## Table of net spin moment per atom and work function for films with (100) faces

Listed below are the net spin moment per atom and work function of 15 films with (100) faces. All values were obtained from PBEsol calculations in the unnamed code.

```
crystal            crystal structure                     film  net moment per atom (μB)  work function (eV)
Fe2Co4Ni(100)                      –  10 Å, Co at the surface                      1.79                 4.6
Fe3CoNi3(100)                   Imm2                    3.7 Å                      1.74                 4.4
FeNi(100)                         C2                    6.0 Å                      1.72                 5.0
MnCoF4(100)                        –   10 Å, F at the surface                      1.29                 5.2
Fe3Co4Ni6Cu2(100)                  –  11 Å, Cu at the surface                      1.21                 4.9
MnP(100)                        Pnma                    7.7 Å                      0.82                 4.9
CaFe2As2(100)                 I4/mmm                    5.9 Å                      0.71                 3.9
Sr2FeClO3(100)                P4/nmm                    5.8 Å                      0.62                 3.2
MnCoTeC(100)                  Pmn2_1                    7.4 Å                      0.59                 4.4
Ni3PdPt2(100)                      –   8 Å, Pt at the surface                      0.48                 5.5
CrNi3(100)                    I4/mmm                    6.9 Å                      0.37                 4.8
VO2(100)                    P4_2/mnm                   11.3 Å                      0.33                 5.7
ThFe2Si2(100)                 I4/mmm                    4.0 Å                      0.33                 4.2
Ti3Cr2N5(100)                   C2/m                   16.7 Å                      0.24                 4.8
CaFe2P2(100)                  I4/mmm                    7.6 Å                      0.13                 4.1
```

Sorting the crystals by work function does not produce any clear ordering in net spin moment per atom. VO2(100) has the largest work function of all entries, 5.7 eV, while Sr2FeClO3(100) has the smallest work function, 3.2 eV.